Below are lattice parameter c and density for 6 crystals with the rutile structure that contain sulfur, as obtained from calculations with LDA in SIESTA.

| crystal | c (Å) | density (g/cm³) |
|---|---|---|
| PbS2 | 4.03 | 5.8 |
| SnS2 | 3.82 | 4.3 |
| GeS2 | 3.53 | 3.9 |
| SiS2 | 3.34 | 3.0 |
| NbS2 | 3.28 | 4.5 |
| WS2 | 3.17 | 7.7 |

WS2 has the highest density, at 7.7 g/cm³. SiS2 has the lowest, at 3.0 g/cm³. Density and lattice parameter c show no consistent connection in these data. Going down the group in SiS2 3.0 g/cm³, GeS2 3.9 g/cm³, SnS2 4.3 g/cm³, PbS2 5.8 g/cm³, the density becomes larger each time.

Measured densities are usually slightly lower than those from LDA, because LDA gives slightly smaller volumes.